### Table of maximum atomic spin moment, defect formation energy and gap between filled and empty levels for point defects in crystals that contain bromine

Using VASP with PBE, the maximum atomic spin moment, defect formation energy and gap between filled and empty levels were computed for 13 point defects in crystals that contain bromine. The table below summarises the results.

| crystal | crystal structure | defect | max. spin moment of an atom (μB) | defect formation energy (eV) | gap between filled and empty levels (eV) |
|---|---|---|---|---|---|
| CsRbTeBr6 | F-43m | Rb vacancy, cell of 35 atoms | 0.029 | 4.31 | 0.0 |
| CsLiBr2 | P4/nmm | Br vacancy (6-fold site), cell of 31 atoms | 0.016 | 4.14 | 0.2 |
| Au2BrCl | I4_1md | Cl vacancy, −2.4% biaxial strain in the (001) plane, cell of 31 atoms | 0.125 | 1.93 | 0.1 |
| CsKBr2 | R-3m | K vacancy, cell of 27 atoms | 0.081 | 4.65 | 0.0 |
| KBrO3 | R3m | Br interstitial, cell of 46 atoms | 0.441 | 1.64 | 0.8 |
| CdBr2 | – | Br vacancy, sheet, cell of 35 atoms | 0.067 | 2.93 | 0.2 |
| KNaBr2F8 | I422 | Li interstitial, cell of 25 atoms | 0.436 | -2.51 | 0.9 |
| LiBr | rock salt | Br vacancy, cell of 53 atoms | 0.007 | 0.87 | 0.5 |
| Cs2Rb2BrCl3 | Pmm2 | Cs vacancy (site 2 of 2), +0.8% biaxial strain in the (100) plane, cell of 31 atoms | 0.090 | 4.17 | 0.0 |
| Li4BrCl3 | Cmmm | Br vacancy, cell of 31 atoms | 0.015 | 4.01 | 0.6 |
| K2PtBr4 | P4/mmm | Pt-on-Br antisite, +2.4% biaxial strain in the (001) plane, cell of 28 atoms | 0.602 | 4.61 | 0.1 |
| BeBr2 | P3_121 | Br interstitial, cell of 28 atoms | 0.346 | 2.89 | 0.6 |
| CsCu2Br3 | Cmcm | Cs vacancy, cell of 23 atoms | 0.091 | 3.14 | 0.0 |

The maximum atomic spin moment ranged from 0.007 μB for the Br vacancy in LiBr to 0.602 μB for the Pt-on-Br antisite in K2PtBr4. No clear relation between the gap between filled and empty levels and the maximum atomic spin moment was apparent in this table. The 4 crystals that contain potassium had a mean maximum atomic spin moment of 0.390 μB, compared with 0.087 μB for the others. Only neutral defects were considered, and the reference for exchanged atoms was the pure elements.